Below are 10 crystals of space group R3 that contain oxygen with their Poisson's ratio, elastic constant C12, minimum direct gap and volume per atom. All values come from PBEsol calculations run in VASP 6.6.1.

| crystal | Poisson's ratio | C12 (GPa) | minimum direct gap (eV) | volume per atom (Å³) |
|---|---|---|---|---|
| Li2TaPO6 | 0.206 | 53.99 | 4.0 | 8.877 |
| Mg2HfTiO6 | 0.283 | 142.86 | 3.8 | 10.756 |
| Li2TaSbO6 | 0.206 | 49.06 | 3.5 | 10.443 |
| Al3BiO6 | 0.280 | 145.17 | 2.8 | 10.002 |
| NaTiSnBiO6 | 0.293 | 131.04 | 2.5 | 12.236 |
| Li7BiO6 | 0.248 | 51.24 | 2.3 | 9.848 |
| Li7VO6 | 0.279 | 76.96 | 1.8 | 8.532 |
| CaZn5O6 | 0.375 | 116.34 | 1.1 | 12.532 |
| MgZn5O6 | 0.369 | 120.03 | 1.1 | 11.857 |
| Ti2AlCuO6 | 0.328 | 189.41 | 1.1 | 9.719 |

There is a general tendency for the minimum direct gap to be smaller in crystals where the Poisson's ratio is higher. Mg2HfTiO6 goes against this tendency. Its Poisson's ratio is higher than that of Li7BiO6 (0.283 against 0.248), yet its minimum direct gap is larger (3.8 eV against 2.3 eV). The 4 crystals that contain lithium have a mean Poisson's ratio of 0.235, the others one of 0.321.